Computed values of minimum direct gaps for crystals of space group I4_1/amd

The table lists the minimum direct gaps of 6 crystals of space group I4_1/amd, as calculated with r2SCAN in VASP 6.6.1. The geometries used here had been relaxed with PBE. The mean atomic mass given in the table is derived from the formula, not from the calculations.

```
crystal  minimum direct gap (eV)  mean atomic mass (u)
HfO2                        5.25                    70
ZrO2                        4.65                    41
TiO2                        2.78                    27
CsReS4                      1.41                    75
ZnCu2O4                     0.72                    37
NaReS4                      0.59                    56
```

No systematic connection is found between the mean atomic mass and the minimum direct gap of the crystals listed. When one element is replaced by its heavier group homologues, as in TiO2 2.78 eV, ZrO2 4.65 eV, HfO2 5.25 eV, the minimum direct gap is found to increase at each step. The minimum direct gap ranges from 0.59 eV for NaReS4 to 5.25 eV for HfO2.